Here are gap between filled and empty levels and maximum atomic spin moment for 7 point defects in crystals that contain chlorine. The calculations used PBEsol and were carried out in Quantum ESPRESSO.

```
crystal    crystal structure                                                                defect  gap between filled and empty levels (eV)  max. spin moment of an atom (μB)
NaCl                    Immm  Se-doped, +0.75% biaxial strain in the (110) plane, cell of 32 atoms                                      0.18                               0.6
Na2MnCl4                Pbam                                          Na vacancy, cell of 27 atoms                                      0.00                               4.1
Rb2PtCl6               Fm-3m                                                              16.7% Se                                      0.00                               0.4
Na2HCl                  R-3m  Te-doped, −0.8% biaxial strain in the (0001) plane, cell of 28 atoms                                      0.00                               0.5
La2Br3Cl3                 Pm                                                              8.33% Se                                      0.43                               0.6
PbCl2                   Pnma                                            Au-doped, cell of 24 atoms                                      0.33                               0.4
MnH4Cl2O2               C2/m                                     Cu interstitial, cell of 37 atoms                                      0.05                               3.9
```

In this table, gap between filled and empty levels and maximum atomic spin moment show no clear relation.